# Shear modulus and longitudinal speed of sound of crystals that contain phosphorus from calculation

In a series of UPET calculations with PET-MAD-S 1.6+D3(BJ), the shear modulus and longitudinal speed of sound were determined for 12 crystals that contain phosphorus, and the table summarizes the outcome. The mean atomic mass is included for comparison. It follows from the formula and is not an outcome of the calculations.

```
crystal        structure  mean atomic mass (u)  shear modulus (GPa)  longitudinal speed of sound (km/s)
RuAsP             Pmn2_1                 68.99               123.92                                 6.5
Al2B3As2P3            Cm                 32.92                80.43                                 7.8
Al2B3As3P2            Cm                 37.31                75.86                                 7.2
Li2Zn2AsP          P-4m2                 41.76                53.34                                 5.6
Al6Sb2As3P          Pmm2                 55.10                37.12                                 5.5
AlGaIn2As2P2        Fmm2                 67.27                35.23                                 5.0
Ga6Cu2As3PTe4       Fmm2                 81.97                33.14                                 4.3
In3AsP2             Imm2                 80.22                27.71                                 4.4
Ga6In6Sb9As2P         P1                 99.33                26.75                                 3.9
In3SbAsP              Pm                 95.35                24.61                                 4.0
AlGaIn6Sb6P2        Imm2                 98.63                22.95                                 3.9
CsK2P            Heusler                 60.52                 8.54                                 3.2
```

A general tendency emerges from the data, in that a higher shear modulus is usually found in crystals with a higher longitudinal speed of sound. An exception to the trend appears when Al2B3As2P3 is compared with RuAsP. The longitudinal speed of sound of Al2B3As2P3, 7.8 km/s, is higher than that of RuAsP, 6.5 km/s, and still its shear modulus is lower, 80.43 GPa against 123.92 GPa.

The shear modulus spans a range from 8.54 GPa for CsK2P up to 123.92 GPa for RuAsP. If only the 5 crystals that contain indium are considered, the average shear modulus is 27.45 GPa, whereas the other crystals give an average of 58.91 GPa.